**Minimum direct gap, volume per atom and formation energy of crystals of space group R3m**

The table lists the minimum direct gap, volume per atom and formation energy of 12 crystals of space group R3m. We calculate all values with PBE+D3 in CP2K.

```
crystal    minimum direct gap (eV)  volume per atom (Å³)  formation energy (eV/atom)
HgPbS2                       1.059                 24.00                     -0.3149
AlGa4As5                     0.431                 23.29                     -0.3777
AlIn3SbP3                    0.320                 26.76                     -0.2547
LiBrO3                       3.207                 16.11                     -0.5192
InSe                         0.213                 30.18                     -0.5537
Mg3Zn4O7                     1.056                 12.34                     -1.9151
In2O3                        0.715                 13.98                     -1.5046
GaAlSb2                      0.240                 29.82                     -0.1807
Al2SeS                       2.321                 23.40                     -0.8479
GaAlP2                       1.812                 20.62                     -0.5866
KBrO3                        3.478                 17.81                     -0.6866
GaAlAs2                      0.751                 23.31                     -0.4298
```

The largest volume per atom we find is that of InSe, 30.18 Å³, and the smallest volume per atom is that of Mg3Zn4O7, 12.34 Å³. As a rule, the table shows a larger volume per atom for crystals whose formation energy is higher.

LiBrO3 does not follow this trend. Its formation energy is higher than that of Al2SeS (-0.5192 eV/atom against -0.8479 eV/atom), but its volume per atom is smaller (16.11 Å³ against 23.40 Å³). For the volume per atom, we find a mean of 15.06 Å³ among the 4 crystals that contain oxygen and a mean of 25.17 Å³ among the others.